# Results for crystals that contain nitrogen: effective electron mass and effective hole mass

Calculations with PBE+D3 in SIESTA were carried out for 12 crystals that contain nitrogen. The table gives the resulting effective electron mass and effective hole mass. The mean atomic mass is obtained from the composition and does not depend on the calculations.

| crystal | structure | electron mass (mₑ) | mean atomic mass (u) | hole mass (mₑ) |
|---|---|---|---|---|
| Ga3In2N5 | C2 | 0.07 | 51 | 0.188 |
| B2PN | Amm2 | 0.60 | 17 | 0.263 |
| Al5P4N | Imm2 | 0.44 | 27 | 0.427 |
| ZnGeN2 | Pna2_1 | 0.17 | 42 | 0.449 |
| Ga3AlN4 | Pm | 0.20 | 37 | 0.546 |
| AlN | wurtzite | 0.34 | 20 | 0.617 |
| Si3N4 | P6_3/m | 0.49 | 20 | 1.003 |
| ZnSiN2 | Pna2_1 | 0.33 | 30 | 1.181 |
| Mg3Si2SnN6 | P31m | 0.21 | 28 | 1.372 |
| CuH4C5SN3 | P2_1 | 4.69 | 14 | 1.430 |
| Mg2SiGeN4 | Pc | 0.29 | 26 | 1.671 |
| LiNO3 | R3m | 2.06 | 14 | 1.937 |

A higher mean atomic mass mostly goes together with a smaller effective electron mass in this table. The tendency does not hold for Al5P4N and AlN: with 27 u the mean atomic mass of Al5P4N is higher than the 20 u of AlN, while the effective electron mass of Al5P4N, 0.44 mₑ, is larger than that of AlN, 0.34 mₑ. No crystal in the table exceeds the effective electron mass of CuH4C5SN3, which is 4.69 mₑ, and none falls below that of Ga3In2N5, which is 0.07 mₑ.